## Computed surface energy and mean nearest-neighbour distance of selected films with (0001) faces

This table collects calculated surface energy and mean nearest-neighbour distance for 9 films with (0001) faces. The calculations were carried out in UPET with PET-OMat-S.

```
crystal       crystal structure    film  surface energy (J/m²)  mean nearest-neighbour distance (Å)
Rb3As(0001)            P6_3/mmc  10.9 Å                  0.146                                3.635
K3P(0001)              P6_3/mmc  20.3 Å                  0.187                                3.348
In(0001)                    hcp  13.2 Å                  0.262                                3.351
Te(0001)                 P3_121   4.0 Å                  0.313                                2.611
Ag3Au(0001)            P6_3/mmc   4.8 Å                  0.709                                2.929
TaSi(0001)             P6_3/mmc  19.7 Å                  1.359                                2.482
Hf(0001)                    hcp  10.0 Å                  1.836                                3.085
Co(0001)               P6_3/mmc   4.0 Å                  2.067                                2.400
Mn3Fe4(0001)               R-3m  11.2 Å                  2.839                                2.356
```

Crystals whose surface energy is higher mostly turn out to have a smaller mean nearest-neighbour distance. Hf(0001) and Te(0001) are a case where the tendency fails, since Hf(0001) has the higher surface energy (1.836 J/m² compared with 0.313 J/m²) but a mean nearest-neighbour distance that is larger (3.085 Å compared with 2.611 Å). Rb3As(0001) comes out with the largest mean nearest-neighbour distance in the table, 3.635 Å, whilst Mn3Fe4(0001) has the smallest mean nearest-neighbour distance, 2.356 Å.